Crystals of space group P3m1 compared by mean nearest-neighbour distance, density of states near the Fermi level and density

This table covers 10 crystals of space group P3m1. Its columns give the mean nearest-neighbour distance, density of states near the Fermi level and density, computed with PBE using VASP. The mean atomic mass needs no calculation of this kind. You can read it off the formula.

| crystal | mean nearest-neighbour distance (Å) | DOS within 0.2 eV of the Fermi level (states/eV per atom) | mean atomic mass (u) | density (g/cm³) |
|---|---|---|---|---|
| Si3Ge4Pb | 2.46 | 0.15 | 72.75 | 4.95 |
| PdPtBiI | 2.85 | 0.33 | 159.34 | 11.05 |
| InPdSn | 2.77 | 0.37 | 113.32 | 8.52 |
| TaSi4C5 | 1.92 | 0.27 | 35.33 | 5.19 |
| SnC | 2.20 | 0.11 | 65.36 | 6.60 |
| Al2Mo2CN3 | 2.12 | 0.33 | 37.49 | 6.38 |
| CoCuPt | 2.57 | 0.98 | 105.85 | 13.32 |
| AlInBAs3 | 2.33 | 0.06 | 62.90 | 4.70 |
| In2CuSn | 2.88 | 0.46 | 102.97 | 7.18 |
| Nb2WCN2 | 2.21 | 0.19 | 68.28 | 10.46 |

In the table, CoCuPt has the highest density of states near the Fermi level. That value is 0.98 states/eV per atom. At the other end sits AlInBAs3, with 0.06 states/eV per atom. The density and the density of states near the Fermi level tend to move together. A higher density usually comes with a higher density of states near the Fermi level. There can be exceptions. Not every pair follows this. For PdPtBiI, the density is 11.05 g/cm³, above the 7.18 g/cm³ of In2CuSn. But the density of states near the Fermi level of PdPtBiI is 0.33 states/eV per atom, which is lower than the 0.46 states/eV per atom of In2CuSn.